Change in volume per atom and distance to the site's neighbours for a set of point defects in crystals that contain calcium

The table below lists the change in volume per atom and distance to the site's neighbours of 8 point defects in crystals that contain calcium. I calculated all values with MACE-MPA-0 in MACE.

| crystal | crystal structure | defect | change in volume (%) | mean distance to neighbours (Å) |
|---|---|---|---|---|
| Ca4As2O | I4/mmm | 25% Sn | 4.287 | 3.29 |
| SrCaTi2O6 | I-42m | Sb-doped, cell of 40 atoms | 1.252 | 1.99 |
| CaZnC2O6 | R-3 | B-doped, cell of 40 atoms | 0.814 | 1.38 |
| CaIn2Si2 | P4mm | 25% La | 0.097 | 3.26 |
| CaCd2P2 | P-3m1 | 8.33% S | −0.005 | 2.91 |
| CaCu2O2 | I4_1/amd | 12.5% N | −0.166 | 1.83 |
| CaPd2 | cubic Laves | 12.5% Hf | −1.722 | 3.18 |
| CaMgSi | Pnma | Ta-doped, cell of 24 atoms | −4.817 | 3.14 |

No crystal in the table has a change in volume per atom above that of Ca4As2O with 25% Sn (4.287 %) or below that of Ta-doped CaMgSi (−4.817 %). The distance to the site's neighbours and change in volume per atom columns show no clear relation to each other. The 4 crystals that contain oxygen have a mean change in volume per atom of 1.547 %. For the others the mean is −1.612 %.